In this round I calculated density, density of states near the Fermi level, mean nearest-neighbour distance and maximum atomic spin moment for 10 crystals of space group R-3m that contain copper using Quantum ESPRESSO with PBEsol, and I list the values here.

| crystal | density (g/cm³) | DOS within 0.2 eV of the Fermi level (states/eV per atom) | mean nearest-neighbour distance (Å) | max. spin moment of an atom (μB) |
|---|---|---|---|---|
| Co5Cu3 | 9.382 | 1.05 | 2.47 | 1.709 |
| NiCu3 | 9.415 | 0.51 | 2.48 | 0.212 |
| FeCu | 8.803 | 0.84 | 2.49 | 2.455 |
| CoCu3 | 9.376 | 0.66 | 2.49 | 1.596 |
| Mn3CuO4 | 6.075 | 0.47 | 2.11 | 3.675 |
| MgCuO2 | 5.304 | 0.78 | 2.10 | 0.618 |
| CoCu4 | 9.374 | 0.57 | 2.49 | 1.631 |
| CoCu5 | 7.824 | 0.96 | 2.34 | 1.493 |
| CoCu2Ag | 9.706 | 0.71 | 2.52 | 1.716 |
| CoNiCu2 | 9.414 | 0.93 | 2.47 | 1.707 |

The values of mean nearest-neighbour distance do not follow the maximum atomic spin moment in any obvious way. Among these results, NiCu3 has the smallest maximum atomic spin moment (0.212 μB) and Mn3CuO4 the largest maximum atomic spin moment (3.675 μB).